## Calculated maximum gap near the Fermi level and maximum atomic spin moment for point defects in crystals that contain oxygen

We look at 19 point defects in crystals that contain oxygen. Their maximum gap near the Fermi level and maximum atomic spin moment were calculated with LDA. The code was CP2K. Before these calculations, the structures had been relaxed with PBEsol.

| crystal | crystal structure | defect | max. gap near the Fermi level (eV) | max. spin moment of an atom (μB) |
|---|---|---|---|---|
| Sc2O3 | P-3m1 | 16.7% N | 2.6 | 0.8 |
| GeSnO4 | Cmmm | V-doped, cell of 24 atoms | 0.8 | 1.1 |
| MgZnCdO3 | Cm | Mg vacancy, +1% biaxial strain in the (11-20) plane, cell of 23 atoms | 1.0 | 0.0 |
| V2MnO6 | C2/m | O vacancy (site 3 of 3), cell of 26 atoms | 0.5 | 4.4 |
| KAlGeO4 | P31c | V-doped, cell of 42 atoms | 3.4 | 1.0 |
| Ti3Zn2O8 | R-3m | Zn-on-Ti antisite, cell of 26 atoms | 1.4 | 0.4 |
| ScAl2InO6 | R3 | Sc vacancy, cell of 39 atoms | 2.8 | 0.5 |
| MnO | R-3m | O vacancy, −3.6% biaxial strain in the (0001) plane, cell of 27 atoms | 0.4 | 4.6 |
| MnGeO3 | R-3 | In-doped, cell of 40 atoms | 0.7 | 4.7 |
| AlFeBi2O6 | R3 | Ge-doped, cell of 40 atoms | 0.6 | 4.1 |
| MgNiO3 | R-3 | Mg-on-Ni antisite, cell of 40 atoms | 0.9 | 0.2 |
| AlFeAs2O6 | R3m | O interstitial, cell of 41 atoms | 0.7 | 4.1 |
| GaInO3 | R32 | Zn-doped, cell of 40 atoms | 1.5 | 0.1 |
| TiP2O7 | Pa-3 | Ge-doped, cell of 40 atoms | 2.7 | 0.1 |
| Mg2ZnO3 | P-3m1 | Zn vacancy, +3% biaxial strain in the (0001) plane, cell of 23 atoms | 2.9 | 0.2 |
| MgMn4O6 | P-1 | F interstitial, cell of 34 atoms | 0.3 | 4.5 |
| SnSiO4 | Cmmm | Si vacancy, +1.5% biaxial strain in the (001) plane, cell of 23 atoms | 1.8 | 0.6 |
| TiMnO3 | R3c | Ag-doped, cell of 40 atoms | 0.7 | 4.5 |
| La2Ti2O7 | Cmc2_1 | 3.57% N | 1.8 | 0.8 |

The largest maximum gap near the Fermi level in the table belongs to V-doped KAlGeO4. The smallest belongs to the F interstitial in MgMn4O6. Compare maximum atomic spin moment and maximum gap near the Fermi level. In most cases, the crystal with the larger maximum atomic spin moment has the smaller maximum gap near the Fermi level. The tendency does not hold for V-doped KAlGeO4 and the Mg vacancy in MgZnCdO3. The maximum atomic spin moment is 1.0 μB for V-doped KAlGeO4 and 0.0 μB for the Mg vacancy in MgZnCdO3. The maximum gap near the Fermi level is 3.4 eV for V-doped KAlGeO4 and 1.0 eV for the Mg vacancy in MgZnCdO3, so larger for V-doped KAlGeO4.